Crystals of space group R3m that contain antimony: maximum zone-centre phonon frequency without LO shift and volume per atom

None of the numbers in this table were measured. They are the maximum zone-centre phonon frequency without LO shift and volume per atom of 7 crystals of space group R3m that contain antimony, computed with r2SCAN in the unnamed plane-wave code.

\begin{tabular}{lrr}
\hline
crystal & max. phonon at Γ, no LO shift (cm⁻¹) & volume per atom (Å³) \\
\hline
Al7Sb2As2P3 & 458.56 & 23.578 \\
Al7Sb3As4 & 378.36 & 25.615 \\
Ga5Sb3P2 & 352.03 & 25.312 \\
Ga7Sb3As4 & 263.01 & 25.345 \\
In7Sb3As4 & 215.37 & 31.342 \\
Ga4In3Sb7 & 215.17 & 31.615 \\
BiSb & 135.04 & 34.364 \\
\hline
\end{tabular}

The maximum zone-centre phonon frequency without LO shift ranges from 135.04 cm⁻¹ for BiSb up to 458.56 cm⁻¹ for Al7Sb2As2P3. Crystals with a larger volume per atom tend to have a lower maximum zone-centre phonon frequency without LO shift.

Compare Al7Sb3As4 and Ga5Sb3P2: the volume per atom is larger for Al7Sb3As4 (25.615 Å³, against 25.312 Å³), while the maximum zone-centre phonon frequency without LO shift is higher (378.36 cm⁻¹, against 352.03 cm⁻¹). On average, the maximum zone-centre phonon frequency without LO shift is 328.82 cm⁻¹ for the 4 crystals that contain arsenic and 234.08 cm⁻¹ for the remaining ones. Along Al7Sb3As4 378.36 cm⁻¹, Ga7Sb3As4 263.01 cm⁻¹, In7Sb3As4 215.37 cm⁻¹, which differ only in one element taken from successive rows of the same group, the maximum zone-centre phonon frequency without LO shift decreases throughout.